Band gap, ionisation energy and electron affinity of films with (010) faces

We ran PBEsol in GPAW on 9 films with (010) faces. What came out is the band gap, ionisation energy and electron affinity you see in the table.

```
crystal           crystal structure             film  band gap (eV)  ionisation energy (eV)  electron affinity (eV)
Zn2CdO3(010)                   Imm2            5.0 Å           1.24                   6.158                     4.9
Mg2ZnHg2Te5(010)                 Cm            9.0 Å           1.46                   5.361                     3.9
IrAs2(010)                   P2_1/c            6.1 Å           0.41                   5.001                     4.6
In4SbAsP2(010)                   Cm            8.6 Å           1.01                   4.977                     4.0
Ga3SbAsP(010)                    Cm            8.1 Å           0.92                   4.881                     4.0
Ge3Sn(010)                   P2_1/m  8.2 Å, H-capped           1.10                   4.662                     3.6
Cs2RbKS6(010)                    Cm           15.3 Å           1.36                   4.467                     3.1
SrCaH4(010)                  Pmc2_1           20.8 Å           2.77                   3.871                     1.1
KY2AgO4(010)                   C2/m            3.4 Å           2.15                   3.833                     1.7
```

Now compare the electron affinity with the band gap. A larger electron affinity mostly comes with a smaller band gap. The trend isn't perfect. Compare Zn2CdO3(010) with Ga3SbAsP(010). Electron affinity: 4.9 eV and 4.0 eV. Band gap: 1.24 eV and 0.92 eV. So Zn2CdO3(010) has the larger electron affinity, but its band gap is larger. Which crystal has the largest band gap? That's SrCaH4(010), at 2.77 eV. The smallest belongs to IrAs2(010), at 0.41 eV.